# Table of Young's modulus, transverse speed of sound and density for crystals that contain silicon

The table lists the Young's modulus, transverse speed of sound and density of 9 crystals that contain silicon, all calculated with rigid-ion Morse in LAMMPS 22 Jul 2025.

| crystal | Young's modulus (GPa) | transverse speed of sound (km/s) | density (g/cm³) |
|---|---|---|---|
| Ni4SiGeO8 (F-43m) | 251 | 4.18 | 5.6 |
| Zr2TiSiO8 (I-4) | 274 | 4.52 | 5.1 |
| ZrSi2GeO8 (P-1) | 356 | 5.26 | 5.0 |
| Si3SnO8 (Pmmm) | 335 | 5.09 | 5.0 |
| Si3GeO8 (P2/m) | 375 | 5.63 | 4.6 |
| Mg4SiSnO8 (F-43m) | 153 | 3.75 | 4.1 |
| Mg4SiGeO8 (F-43m) | 229 | 4.82 | 3.9 |
| Li8SiGeO8 (Amm2) | 114 | 3.93 | 2.8 |
| Si3Ge2O10 (Imm2) | 68 | 3.77 | 1.8 |

The transverse speed of sound is highest for Si3GeO8 and lowest for Mg4SiSnO8: 5.63 km/s against 3.75 km/s. The transverse speed of sound and the Young's modulus mostly go up together in this table. The tendency fails for Mg4SiGeO8 against Ni4SiGeO8: the transverse speed of sound of Mg4SiGeO8 is higher (4.82 km/s versus 4.18 km/s), and still its Young's modulus is lower (229 GPa versus 251 GPa).